We calculated the density and volume per atom of 13 crystals that contain silicon using optB88-vdW as implemented in VASP. The table below collects the values. No calculation was needed for the mean atomic mass, which followed from each formula.

```
crystal           mean atomic mass (u)  density (g/cm³)  volume per atom (Å³)
SiSe2 (Ibam)                        62             3.64                28.256
Si2GeSn (P3m1)                      62             4.09                25.152
SiSn (P3m1)                         73             4.39                27.792
TiSi2 (Fddd)                        35             4.01                14.366
SiGeO4 (Cmmm)                       27             5.19                 8.784
SiSn3 (P-4m2)                       96             4.97                32.118
SiGe (NiAs type)                    50             4.48                18.677
Si2Ge3Sn (Imm2)                     65             4.43                24.532
MgSiP2 (I-42d)                      29             2.25                21.096
PtSi2SnC2 (Imm2)                    66             7.58                14.393
Si3C5 (P-43m)                       18             3.22                 9.305
YRu2Si2 (I4/mmm)                    69             6.89                16.740
MgSiAs2 (I-42d)                     51             3.50                24.008
```

The largest volume per atom belonged to SiSn3 (32.118 Å³), the smallest to SiGeO4 (8.784 Å³). The volume per atom and the mean atomic mass tended to go up together in this table.

Not every pair followed this tendency. MgSiAs2 had the larger volume per atom (24.008 Å³ against 14.393 Å³ for PtSi2SnC2), yet its mean atomic mass was lower: 51 u against 66 u. A similar departure appeared when SiSe2 was set beside YRu2Si2. Although the volume per atom of SiSe2 was larger, at 28.256 Å³ to 16.740 Å³, its mean atomic mass was lower, at 62 u against 69 u. The mean volume per atom was 24.797 Å³ for the 5 crystals that contain tin and 17.654 Å³ for the remainder.